### Minimum optical phonon frequency, bulk modulus, band gap and density across crystals that contain scandium

Using VASP 6.6.1 with PBEsol, the minimum optical phonon frequency, bulk modulus, band gap and density were calculated for 8 crystals that contain scandium, and the results are collected below.

| crystal | structure | min. optical phonon at Γ (cm⁻¹) | bulk modulus (GPa) | band gap (eV) | density (g/cm³) |
|---|---|---|---|---|---|
| YSc2AlN4 | P2/m | -88.98 | 200.82 | 0.163 | 4.765 |
| YSc2GaN4 | P2/m | -87.81 | 191.11 | 0.401 | 5.413 |
| ScAu2 | I4/mmm | 97.86 | 139.68 | 0.000 | 13.628 |
| LaScIn2O6 | P-6m2 | -254.62 | 132.32 | 1.072 | 5.795 |
| Sc2TiSnO7 | Cm | 80.77 | 127.93 | 4.080 | 4.055 |
| ScPdSn | half-Heusler | 154.45 | 105.12 | 0.000 | 7.087 |
| ScIn3 | Cu3Au type | 90.28 | 65.38 | 0.000 | 7.309 |
| LiScTe4 | P2_1/c | 28.61 | 35.25 | 0.000 | 5.564 |

Crystals with a larger band gap tend to have a lower density. The tendency does not hold for LaScIn2O6 compared with YSc2AlN4. Although the band gap of LaScIn2O6 is larger, 1.072 eV as opposed to 0.163 eV, its density of 5.795 g/cm³ is higher than the 4.765 g/cm³ of YSc2AlN4.

Imaginary phonon frequencies appear in the table as negative values. When one occurs, the structure cannot be regarded as stable in this form.